For 9 point defects in crystals that contain zirconium I calculated maximum atomic spin moment and maximum gap near the Fermi level with HSE06. The runs were done in VASP 6.6.1, and the results are in the table. The structures had been relaxed with r2SCAN beforehand.

| crystal | crystal structure | defect | max. spin moment of an atom (μB) | max. gap near the Fermi level (eV) |
|---|---|---|---|---|
| ZrSiO4 | I4_1/amd | W-doped, cell of 48 atoms | 1.590 | 2.84 |
| ZrCrO3 | Pnma | 8.33% N | 3.684 | 1.11 |
| ZrTi2Pb3O9 | Pm | 5.56% N | 0.528 | 1.60 |
| ZrTiPb2O6 | Pmm2 | 8.33% F | 0.862 | 1.71 |
| ZrO2 | P4_2/nmc | 6.25% Ag | 0.273 | 3.42 |
| Ba3ZrTi2O9 | Amm2 | Ba vacancy (site 1 of 2), cell of 29 atoms | 0.352 | 3.21 |
| Zr3TiO8 | P-43m | Bi-doped, cell of 48 atoms | 0.213 | 1.89 |
| ZrHf3O8 | P-42m | In-doped, cell of 48 atoms | 0.041 | 5.78 |
| SrZrO3 | Pnma | In-doped, cell of 40 atoms | 0.128 | 4.87 |

- Maximum atomic spin moment and maximum gap near the Fermi level run against each other here: a larger maximum atomic spin moment mostly comes with a smaller maximum gap near the Fermi level.
- W-doped ZrSiO4 goes against this: its maximum atomic spin moment is larger than that of ZrTi2Pb3O9 with 5.56% N (1.590 μB against 0.528 μB), yet its maximum gap near the Fermi level is larger (2.84 eV against 1.60 eV).
- For the 4 entries that contain titanium, the average maximum gap near the Fermi level comes to 2.10 eV, and for the remainder to 3.60 eV.